**Calculated ionisation energy, electron affinity and minimum direct gap of films that contain gallium**

Below are the ionisation energy, electron affinity and minimum direct gap of 12 films that contain gallium. The values come from r2SCAN calculations done in the unnamed code, not from measurement. We did not relax the structures with the same method: that step was done with PBEsol.

| crystal | crystal structure | film | ionisation energy (eV) | electron affinity (eV) | minimum direct gap (eV) |
|---|---|---|---|---|---|
| AlGa2BAs4(11-20) | P3m1 | 5.8 Å | 5.293 | 4.872 | 0.5 |
| AlGaInAs3(110) | C222_1 | 5.5 Å | 4.315 | 4.118 | 0.6 |
| GaIn2Sb3(11-20) | P3m1 | 9.0 Å | 4.772 | 3.873 | 1.2 |
| AlGa4InAs2P4(010) | Cm | 17.8 Å | 5.410 | 4.349 | 1.5 |
| AlGa3In2N6(10-10) | P31m | 14.8 Å | 5.589 | 3.968 | 1.6 |
| Ga5InP6(010) | Cm | 17.5 Å | 5.544 | 4.284 | 1.7 |
| Ga3Sb2As(110) | Cmc2_1 | 4.1 Å | 5.490 | 3.684 | 1.9 |
| Ga4SbAsP2(11-20) | R3m | 4.0 Å | 5.480 | 3.621 | 2.0 |
| GaN(10-10) | wurtzite | 8.3 Å | 5.883 | 3.870 | 2.0 |
| GaIn2As3(11-20) | P3m1 | 4.2 Å | 5.372 | 3.523 | 2.0 |
| Ga3AlAs4(11-20) | R3m | 4.0 Å | 5.551 | 3.631 | 2.1 |
| ZnGa2S4(101) | I-42m | 18.6 Å | 6.551 | 4.177 | 2.4 |

At the top of the range in minimum direct gap sits ZnGa2S4(101) with 2.4 eV, and at the bottom AlGa2BAs4(11-20) with 0.5 eV. As a rule, the minimum direct gap tends to be larger where the ionisation energy is higher. An example that does not fit is AlGa3In2N6(10-10), whose ionisation energy (5.589 eV) is higher than that of Ga4SbAsP2(11-20) (5.480 eV), although its minimum direct gap (1.6 eV) is smaller than that of Ga4SbAsP2(11-20) (2.0 eV). The 5 crystals that contain aluminium have a mean minimum direct gap of 1.3 eV, the others one of 1.9 eV. The ionisation energy barely separates AlGa2BAs4(11-20) and GaIn2As3(11-20), at 5.293 eV and 5.372 eV. The minimum direct gap does: 0.5 eV against 2.0 eV.